Lattice parameter c, volume per atom, formation energy and lattice parameter b of crystals of space group Ibam

This table covers 7 crystals of space group Ibam. It shows the lattice parameter c, volume per atom, formation energy and lattice parameter b of each. The values were computed with PBE+D3, using CP2K 2026.2.

<table>
<tr><th>crystal</th><th>c (Å)</th><th>volume per atom (Å³)</th><th>formation energy (eV/atom)</th><th>b (Å)</th></tr>
<tr><td>K2NaAlAs2</td><td>6.4436</td><td>26.990</td><td>-0.628</td><td>14.96</td></tr>
<tr><td>Ca2ZnBi2</td><td>6.6651</td><td>30.053</td><td>-0.646</td><td>13.26</td></tr>
<tr><td>Sr2ZnBi2</td><td>6.9474</td><td>33.945</td><td>-0.709</td><td>13.85</td></tr>
<tr><td>NaAlHg2As2</td><td>6.9565</td><td>24.344</td><td>-0.201</td><td>11.49</td></tr>
<tr><td>Sr2HgBi2</td><td>7.1318</td><td>36.172</td><td>-0.665</td><td>14.06</td></tr>
<tr><td>Ba2ZnBi2</td><td>7.1942</td><td>38.470</td><td>-0.764</td><td>14.49</td></tr>
<tr><td>Ba2HgBi2</td><td>7.4164</td><td>40.818</td><td>-0.733</td><td>14.71</td></tr>
</table>

Crystals with a larger volume per atom mostly have a larger lattice parameter c as well. This is a tendency, not a strict rule. An exception: Ca2ZnBi2 has a volume per atom of 30.053 Å³, above the 24.344 Å³ of NaAlHg2As2. Its lattice parameter c, 6.6651 Å, is smaller than the 6.9565 Å of NaAlHg2As2. Among the crystals here, 3 contain mercury. For these, the lattice parameter c averages 7.1682 Å. For all others it averages 6.8126 Å. Only one element differs along Ca2ZnBi2 6.6651 Å, Sr2ZnBi2 6.9474 Å, Ba2ZnBi2 7.1942 Å. It moves down the periodic table within its group. The lattice parameter c goes up each time.